### Calculated minimum direct gap, effective electron mass and effective hole mass of crystals of three elements

The table lists the minimum direct gap, effective electron mass and effective hole mass of 9 crystals of three elements, calculated with r2SCAN+D4 in VASP 6.6.1. All calculations were performed on structures relaxed with PBE.

```
crystal,structure,minimum direct gap (eV),electron mass (mₑ),hole mass (mₑ)
Li3AsO4,Pmn2_1,4.90,0.60,3.040
Ba3Se2S,P-6m2,2.58,0.64,1.006
AlB3N4,P3m1,5.50,0.72,0.948
Sr3Se2S,P-6m2,3.04,0.65,0.926
MgZn6O7,Imm2,1.33,0.21,0.639
Mg3Se2S,P-6m2,2.58,0.48,0.607
Al3GaP4,P-43m,1.99,0.41,0.327
GaInP2,Cm,1.15,0.10,0.229
GaInP2,R3m,1.02,0.09,0.202
```

The minimum direct gap is largest for AlB3N4, with 5.50 eV, and smallest for GaInP2 (R3m), with 1.02 eV. On the whole, the minimum direct gap is larger where the effective electron mass is larger, although the tendency is not strict.

The tendency does not hold for Ba3Se2S compared with Li3AsO4. With effective electron mass values of 0.64 mₑ and 0.60 mₑ, their minimum direct gaps are 2.58 eV and 4.90 eV, so the minimum direct gap of Ba3Se2S is smaller. Among the 3 crystals that contain gallium, the minimum direct gap averages 1.39 eV, against 3.32 eV among the others.